**Outward shift of the neighbours, maximum shift of a host atom and maximum gap near the Fermi level for a set of bromine vacancies**

We have now completed PBEsol calculations in VASP 6.6.1 for 16 bromine vacancies, and the table below gives the resulting outward shift of the neighbours, maximum shift of a host atom and maximum gap near the Fermi level for each of them.

| crystal | crystal structure | defect | mean outward shift of neighbours (Å) | max. shift of a host atom (Å) | max. gap near the Fermi level (eV) |
|---|---|---|---|---|---|
| Cs2BrCl | P4/mmm | Br vacancy, cell of 31 atoms | −0.01 | 0.016 | 3.8 |
| CsBr | rock salt | Br vacancy, cell of 31 atoms | 0.02 | 0.024 | 3.7 |
| K2BrCl | R-3m | Br vacancy, cell of 27 atoms | −0.01 | 0.006 | 3.7 |
| Cs5Br2Cl3 | Cmmm | Br vacancy, cell of 29 atoms | −0.01 | 0.019 | 3.6 |
| LiBr | I4/mmm | Br vacancy, +2% biaxial strain in the (001) plane, cell of 31 atoms | −0.01 | 0.098 | 3.4 |
| NaBr | rock salt | Br vacancy, cell of 31 atoms | −0.02 | 0.019 | 3.3 |
| SrHBr | P4/nmm | Br vacancy, cell of 23 atoms | 0.00 | 0.064 | 2.4 |
| Na2ZnBr4 | Pnma | Br vacancy (site 1 of 3), cell of 27 atoms | −0.19 | 0.203 | 2.3 |
| KH2Br3O | Pc | Br vacancy (site 3 of 3), cell of 27 atoms | −0.61 | 1.089 | 1.9 |
| Hg3Te2Br2 | I2_13 | Br vacancy, cell of 27 atoms | 0.46 | 0.461 | 1.7 |
| CdSbS2Br | C2/m | Br vacancy, cell of 29 atoms | 0.31 | 0.307 | 1.5 |
| AgBr | rock salt | Br vacancy, cell of 31 atoms | −0.84 | 0.843 | 1.1 |
| MgSn2Br6 | P-31m | Br vacancy, cell of 26 atoms | −0.21 | 0.476 | 0.8 |
| Cs2ScCoBr6 | P-3m1 | Br vacancy, cell of 29 atoms | −0.06 | 0.398 | 0.7 |
| InBr | Cmcm | Br vacancy, cell of 23 atoms | −0.19 | 0.670 | 0.6 |
| Mg2AsBr | R3m | Br vacancy, cell of 27 atoms | −0.16 | 0.207 | 0.3 |

There is a general tendency for the maximum gap near the Fermi level to be smaller where the maximum shift of a host atom is larger, even if not every crystal follows it. This tendency does not hold everywhere. The Br vacancy in KH2Br3O has a larger maximum shift of a host atom than the Br vacancy in Mg2AsBr (1.089 Å against 0.207 Å), yet its maximum gap near the Fermi level of 1.9 eV is larger than the 0.3 eV of the Br vacancy in Mg2AsBr. On average, the maximum gap near the Fermi level is 3.7 eV among the 3 crystals that contain chlorine, compared with 1.8 eV among the rest of the table.